**Elastic constant C11, elastic constant C44 and linear thermal expansion coefficient at 300 K for a set of crystals of space group R3m that contain sulfur**

The table lists the elastic constant C11, elastic constant C44 and linear thermal expansion coefficient at 300 K of 7 crystals of space group R3m that contain sulfur. All values were calculated with PET-OMAD-S in UPET.

```
crystal	C11 (GPa)	C44 (GPa)	linear thermal expansion at 300 K (×10⁻⁶/K)
BeHgS2	96.92	33.44	6.3
MgCdS2	85.90	14.79	5.0
ZnBeS2	145.57	39.77	6.4
SnPbSeS	85.38	44.82	23.4
CdZnS2	100.20	20.77	5.6
MgHgS2	83.85	13.78	1.4
GeSnSeS	90.70	38.46	20.3
```

For elastic constant C44, SnPbSeS stands at the top with 44.82 GPa. MgHgS2 stands at the bottom with 13.78 GPa. A trend links the two properties. When the elastic constant C44 is higher, the linear thermal expansion coefficient at 300 K is usually larger as well. Compare ZnBeS2 with GeSnSeS. The elastic constant C44 of ZnBeS2 is higher, at 39.77 GPa against 38.46 GPa. But its linear thermal expansion coefficient at 300 K is smaller, at 6.4 ×10⁻⁶/K against 20.3 ×10⁻⁶/K.